The table lists the defect formation energy, maximum shift of a host atom and outward shift of the neighbours of 19 germanium vacancies in crystals that contain tin, as calculated with SevenNet-l3i5 in SevenNet.

```json
[
  {"crystal": "Si3Ge5Sn2", "crystal structure": "Cm", "defect": "Ge vacancy (site 4 of 5), cell of 29 atoms", "defect formation energy (eV)": 1.645, "max. shift of a host atom (Å)": 2.22, "mean outward shift of neighbours (Å)": -0.631},
  {"crystal": "SiGeSn", "crystal structure": "P3m1", "defect": "Ge vacancy (next to 4 Si), cell of 23 atoms", "defect formation energy (eV)": 1.258, "max. shift of a host atom (Å)": 2.15, "mean outward shift of neighbours (Å)": -0.618},
  {"crystal": "Si7Ge8Sn", "crystal structure": "Pm", "defect": "Ge vacancy (site 5 of 8), cell of 31 atoms", "defect formation energy (eV)": 1.925, "max. shift of a host atom (Å)": 2.18, "mean outward shift of neighbours (Å)": -0.618},
  {"crystal": "Si4Ge5Sn", "crystal structure": "Cm", "defect": "Ge vacancy (site 5 of 5), cell of 29 atoms", "defect formation energy (eV)": 1.432, "max. shift of a host atom (Å)": 1.88, "mean outward shift of neighbours (Å)": -0.470},
  {"crystal": "SiGe4Sn3", "crystal structure": "P3m1", "defect": "Ge vacancy (site 3 of 4), cell of 31 atoms", "defect formation energy (eV)": 0.958, "max. shift of a host atom (Å)": 0.46, "mean outward shift of neighbours (Å)": -0.427},
  {"crystal": "Ge15Sn", "crystal structure": "P3m1", "defect": "Ge vacancy (site 6 of 15), cell of 47 atoms", "defect formation energy (eV)": 1.640, "max. shift of a host atom (Å)": 0.54, "mean outward shift of neighbours (Å)": -0.395},
  {"crystal": "GeSn", "crystal structure": "Pmma", "defect": "Ge vacancy, cell of 31 atoms", "defect formation energy (eV)": 0.857, "max. shift of a host atom (Å)": 0.42, "mean outward shift of neighbours (Å)": -0.373},
  {"crystal": "Si2Ge3Sn", "crystal structure": "Imm2", "defect": "Ge vacancy (next to 2 Ge and 2 Sn), cell of 29 atoms", "defect formation energy (eV)": 1.020, "max. shift of a host atom (Å)": 0.43, "mean outward shift of neighbours (Å)": -0.369},
  {"crystal": "SiGeSn2", "crystal structure": "R3m", "defect": "Ge vacancy, cell of 27 atoms", "defect formation energy (eV)": 1.238, "max. shift of a host atom (Å)": 0.41, "mean outward shift of neighbours (Å)": -0.365},
  {"crystal": "Si2Ge5Sn", "crystal structure": "P3m1", "defect": "Ge vacancy (site 4 of 5), cell of 31 atoms", "defect formation energy (eV)": 1.367, "max. shift of a host atom (Å)": 0.34, "mean outward shift of neighbours (Å)": -0.309},
  {"crystal": "Si7Ge2Sn", "crystal structure": "R3m", "defect": "Ge vacancy (next to 4 Si), cell of 29 atoms", "defect formation energy (eV)": 2.794, "max. shift of a host atom (Å)": 0.32, "mean outward shift of neighbours (Å)": -0.291},
  {"crystal": "SiGe2Sn", "crystal structure": "P3m1", "defect": "Ge vacancy (site 2 of 4), cell of 31 atoms", "defect formation energy (eV)": 1.753, "max. shift of a host atom (Å)": 0.30, "mean outward shift of neighbours (Å)": -0.278},
  {"crystal": "Si5Ge6Sn", "crystal structure": "Pm", "defect": "Ge vacancy (site 5 of 6), cell of 23 atoms", "defect formation energy (eV)": 2.606, "max. shift of a host atom (Å)": 0.35, "mean outward shift of neighbours (Å)": -0.266},
  {"crystal": "Si4Ge7Sn3", "crystal structure": "I-4m2", "defect": "Ge vacancy (site 1 of 4), cell of 27 atoms", "defect formation energy (eV)": 2.354, "max. shift of a host atom (Å)": 1.35, "mean outward shift of neighbours (Å)": -0.084},
  {"crystal": "La4InGe4Sn", "crystal structure": "P4/m", "defect": "Ge vacancy, cell of 29 atoms", "defect formation energy (eV)": 1.188, "max. shift of a host atom (Å)": 0.06, "mean outward shift of neighbours (Å)": -0.032},
  {"crystal": "Si2Ge3SnN8", "crystal structure": "C2", "defect": "Ge vacancy (site 1 of 2), cell of 27 atoms", "defect formation energy (eV)": 8.017, "max. shift of a host atom (Å)": 0.21, "mean outward shift of neighbours (Å)": 0.087},
  {"crystal": "GeSnSeS", "crystal structure": "R3m", "defect": "Ge vacancy, cell of 27 atoms", "defect formation energy (eV)": 0.059, "max. shift of a host atom (Å)": 0.15, "mean outward shift of neighbours (Å)": 0.112},
  {"crystal": "Ge3SnO8", "crystal structure": "Immm", "defect": "Ge vacancy (site 2 of 2), cell of 35 atoms", "defect formation energy (eV)": 11.212, "max. shift of a host atom (Å)": 0.23, "mean outward shift of neighbours (Å)": 0.126},
  {"crystal": "GeSnO4", "crystal structure": "Cmmm", "defect": "Ge vacancy, cell of 23 atoms", "defect formation energy (eV)": 11.060, "max. shift of a host atom (Å)": 0.29, "mean outward shift of neighbours (Å)": 0.163}
]
```

Among the crystals listed, the Ge vacancy in GeSnO4 has the largest outward shift of the neighbours, at 0.163 Å, and the Ge vacancy in Si3Ge5Sn2 the smallest, at -0.631 Å. Crystals with a larger maximum shift of a host atom tend to have a smaller outward shift of the neighbours. An exception is formed by the Ge vacancy in Si4Ge7Sn3 and the Ge vacancy in SiGeSn2: the maximum shift of a host atom of the Ge vacancy in Si4Ge7Sn3 (1.35 Å) is larger than that of the Ge vacancy in SiGeSn2 (0.41 Å), yet its outward shift of the neighbours (-0.084 Å) is larger than that of the Ge vacancy in SiGeSn2 (-0.365 Å). For the defect energies, neutral defects and exchange of atoms with the pure elements are assumed.